### Films with (110) faces compared by electron affinity, ionisation energy and minimum direct gap

The table below lists the electron affinity, ionisation energy and minimum direct gap of 7 films with (110) faces. All values were calculated with r2SCAN+D3(BJ) in GPAW. A different method, PBE, was used earlier to relax the crystal structures.

| crystal | crystal structure | film | electron affinity (eV) | ionisation energy (eV) | minimum direct gap (eV) |
|---|---|---|---|---|---|
| BaO(110) | rock salt | 11.9 Å | 0.76 | 2.764 | 2.18 |
| GaSb(110) | zinc blende | 8.8 Å | 4.04 | 4.787 | 1.16 |
| CuInS2(110) | I-42d | 7.9 Å | 4.36 | 5.235 | 0.87 |
| GaCuSe2(110) | I-42d | 6.0 Å | 4.59 | 5.532 | 1.19 |
| ZnGeP2(110) | I-42d | 5.8 Å | 5.17 | 5.641 | 0.59 |
| AlN(110) | zinc blende | 10.9 Å | 2.73 | 5.797 | 3.34 |
| LiI(110) | rock salt | 12.8 Å | 1.74 | 6.215 | 4.48 |

- The minimum direct gap runs from 0.59 eV for ZnGeP2(110) up to 4.48 eV for LiI(110).
- Crystals with a larger minimum direct gap mostly have a smaller electron affinity.
- The trend is not followed by GaCuSe2(110) and GaSb(110). The minimum direct gap of GaCuSe2(110) is larger (1.19 eV, against 1.16 eV for GaSb(110)), while the electron affinity of GaCuSe2(110), at 4.59 eV, is larger than the 4.04 eV of GaSb(110).